The data cover 10 crystals that contain tungsten. Their effective electron mass, minimum direct gap and effective hole mass were computed in GPAW at the r2SCAN level. No calculation was needed for the mean atomic mass. The formula determines it.

\begin{tabular}{lrrrr}
\hline
crystal & electron mass (mₑ) & minimum direct gap (eV) & hole mass (mₑ) & mean atomic mass (u) \\
\hline
WSe3 (P4/ncc) & 0.719 & 0.703 & 0.93 & 105.2 \\
WPb2O5 (C2/m) & 0.998 & 3.533 & 2.00 & 84.8 \\
Mg2CdWSe6 (Imm2) & 0.328 & 0.535 & 0.48 & 81.9 \\
WPbO4 (P2\_13) & 3.014 & 4.843 & 4.21 & 75.8 \\
MgWPb2O6 (Fm-3m) & 1.013 & 3.072 & 0.48 & 71.9 \\
WSnO4 (Pnna) & 2.728 & 1.365 & 1.85 & 61.1 \\
WSnO4 (P2\_13) & 4.338 & 3.850 & 4.57 & 61.1 \\
MgWN2 (P6\_3/mmc) & 0.475 & 1.891 & 0.37 & 59.0 \\
WSnO5 (Pmn2\_1) & 0.729 & 1.519 & 2.64 & 54.6 \\
WSnO5 (C2) & 1.303 & 2.845 & 3.12 & 54.6 \\
\hline
\end{tabular}

The effective hole mass mostly rises with the effective electron mass. Crystals with a larger effective electron mass usually show a larger effective hole mass. MgWPb2O6 and WSnO5 (Pmn2_1) go against this tendency. MgWPb2O6 has the larger effective electron mass of the two (1.013 mₑ against 0.729 mₑ). Yet its effective hole mass is smaller (0.48 mₑ against 2.64 mₑ). WSe3 and WSnO5 (Pmn2_1) have nearly the same effective electron mass, at 0.719 mₑ and 0.729 mₑ. Their values of the effective hole mass differ clearly, at 0.93 mₑ and 2.64 mₑ.